The following table gives ionisation energy, band gap and electron affinity for 10 films that contain silicon. The values were obtained from LDA calculations performed with GPAW 26.7.0. Prior to these calculations, all structures were relaxed using r2SCAN.

| crystal | crystal structure | film | ionisation energy (eV) | band gap (eV) | electron affinity (eV) |
|---|---|---|---|---|---|
| Mg2Si(111) | antifluorite | 7.3 Å | 3.61 | 0.675 | 2.93 |
| ZrSiC2(11-20) | R3m | 9.9 Å | 3.88 | 0.713 | 3.17 |
| Si3Ge(010) | Pmc2_1 | 13.4 Å, H-capped | 4.49 | 0.589 | 3.90 |
| Si2Ge(11-20) | P3m1 | 5.8 Å, H-capped | 4.75 | 1.513 | 3.24 |
| Si5Sn(11-20) | P3m1 | 7.9 Å, H-capped | 4.80 | 1.095 | 3.71 |
| Si3Sn(001) | Cmcm | 8.0 Å, H-capped | 4.80 | 1.096 | 3.71 |
| Si3Ge4C(11-20) | P3m1 | 3.7 Å | 4.98 | 0.719 | 4.26 |
| Si4GeSn(11-20) | P3m1 | 4.0 Å, H-capped | 5.16 | 1.927 | 3.24 |
| Si3N4(0001) | P6_3/m | 4.4 Å | 6.08 | 1.300 | 4.78 |
| SiO2(110) | rutile | 5.9 Å | 8.39 | 4.226 | 4.17 |

The table shows a tendency for ionisation energy and band gap to increase together: where the ionisation energy is higher, the band gap is mostly larger. Si3Ge4C(11-20) and Si2Ge(11-20) run against this tendency. The ionisation energy of Si3Ge4C(11-20) is higher (4.98 eV against 4.75 eV), yet its band gap is smaller (0.719 eV against 1.513 eV). In terms of ionisation energy, SiO2(110) (8.39 eV) and Mg2Si(111) (3.61 eV) mark the two ends of the range.